**Density and volume per atom computed for crystals of space group Imm2**

For 9 crystals of space group Imm2, the table reports the density and volume per atom, computed at the EAM level in LAMMPS. Unlike the other columns, the mean atomic mass is obtained from the formula alone.

```
crystal,density (g/cm³),mean atomic mass (u),volume per atom (Å³)
Fe2CoNi,8.4,57.33,11.27
Fe3CoNi3,8.5,57.51,11.24
FeCoNi,8.6,57.82,11.20
CoNiCu2,8.8,61.18,11.50
Co3Pd,9.6,70.80,12.18
CoCuAg,9.3,76.78,13.68
CoPdPt,14.7,120.14,13.54
NiPt,16.7,126.89,12.65
AuPd,15.9,151.69,15.84
```

As a tendency, the volume per atom is larger for crystals whose mean atomic mass is higher. FeCoNi and Fe2CoNi run against the tendency: with a mean atomic mass of 57.82 u against 57.33 u, FeCoNi has the higher mean atomic mass, whereas its volume per atom, 11.20 Å³ against 11.27 Å³, is smaller. A further exception concerns NiPt and CoCuAg. NiPt has the higher mean atomic mass (126.89 u against 76.78 u), yet its volume per atom is smaller (12.65 Å³ against 13.68 Å³).